Films with (110) faces that contain tungsten: surface energy and mean nearest-neighbour distance

Let us work through a set of 14 films with (110) faces that contain tungsten. Their surface energy and mean nearest-neighbour distance were calculated with LAMMPS at the EAM level and are listed below.

```
crystal       crystal structure    film  surface energy (J/m²)  mean nearest-neighbour distance (Å)
Ta2W2Mo(110)               I4mm   4.6 Å                  2.193                                2.720
WMo2(110)                I4/mmm   6.6 Å                  2.325                                2.705
TiW2(110)                  C2/m   7.8 Å                  2.277                                2.703
TaW2Mo2(110)             I4/mmm   4.5 Å                  2.233                                2.703
W2Mo5(110)                 C2/m  13.0 Å                  2.515                                2.696
W2Mo3(110)                 C2/m  12.6 Å                  2.806                                2.694
W6Mo(110)                  C2/m   8.7 Å                  2.818                                2.692
WMo4(110)                  I4/m   4.9 Å                  2.484                                2.690
CuPt2W(110)              P4/mmm   7.8 Å                  2.274                                2.681
W4Mo3(110)               I4/mmm   4.4 Å                  2.388                                2.681
WMo6(110)                  C2/m   8.7 Å                  2.430                                2.681
WMo(110)                   Cmme   7.7 Å                  2.771                                2.670
WMo3(110)                  Cmme   6.5 Å                  2.652                                2.668
TiNiWMo(110)              F-43m   8.7 Å                  1.926                                2.645
```

Reading down the mean nearest-neighbour distance column, Ta2W2Mo(110) has the largest value at 2.720 Å, and TiNiWMo(110) has the smallest at 2.645 Å. Plotting mean nearest-neighbour distance against surface energy for this table would show a scatter without a clear trend.